### Calculated maximum atomic spin moment, distance to the site's neighbours and density of states near the Fermi level of chromium-doped crystals

Below are the maximum atomic spin moment, distance to the site's neighbours and density of states near the Fermi level of 9 chromium-doped crystals, obtained from rev-vdW-DF2 calculations in VASP 6.6.1.

<table>
<tr><th>crystal</th><th>crystal structure</th><th>defect</th><th>max. spin moment of an atom (μB)</th><th>mean distance to neighbours (Å)</th><th>DOS within 0.4 eV of the Fermi level (states/eV per atom)</th></tr>
<tr><td>FeI2</td><td>CdI2 type</td><td>Cr-doped, cell of 24 atoms</td><td>3.332</td><td>2.766</td><td>1.0</td></tr>
<tr><td>PtSe2</td><td>CdI2 type</td><td>Cr-doped, +1.5% biaxial strain in the (0001) plane, cell of 27 atoms</td><td>2.768</td><td>2.525</td><td>0.3</td></tr>
<tr><td>Pt2Se3S</td><td>Pm</td><td>Cr-doped, cell of 24 atoms</td><td>2.730</td><td>2.475</td><td>0.2</td></tr>
<tr><td>NiTe2</td><td>C2/m</td><td>Cr-doped, −0.75% biaxial strain in the (10-10) plane, cell of 24 atoms</td><td>2.700</td><td>2.652</td><td>0.5</td></tr>
<tr><td>PtSnSe4</td><td>P-3m1</td><td>Cr-doped, cell of 24 atoms</td><td>2.693</td><td>2.541</td><td>0.2</td></tr>
<tr><td>PtSeS</td><td>P3m1</td><td>Cr-doped, cell of 27 atoms</td><td>2.665</td><td>2.441</td><td>0.2</td></tr>
<tr><td>NbSnS4</td><td>P3m1</td><td>Cr-doped, cell of 24 atoms</td><td>2.647</td><td>2.445</td><td>0.3</td></tr>
<tr><td>HfVS4</td><td>P-3m1</td><td>Cr-doped, cell of 24 atoms</td><td>2.560</td><td>2.398</td><td>0.4</td></tr>
<tr><td>HfWSe2S2</td><td>P3m1</td><td>Cr-doped, cell of 24 atoms</td><td>2.076</td><td>2.455</td><td>0.2</td></tr>
</table>

Crystals with a larger maximum atomic spin moment tend to have a larger distance to the site's neighbours as well. The trend does not hold for Cr-doped PtSe2 relative to Cr-doped NiTe2. The maximum atomic spin moment is larger for Cr-doped PtSe2 (2.768 μB) than for Cr-doped NiTe2 (2.700 μB), while the distance to the site's neighbours is smaller for Cr-doped PtSe2 (2.525 Å) than for Cr-doped NiTe2 (2.652 Å). A mean distance to the site's neighbours of 2.443 Å is found for the 5 crystals that contain sulfur, compared with 2.621 Å for all others.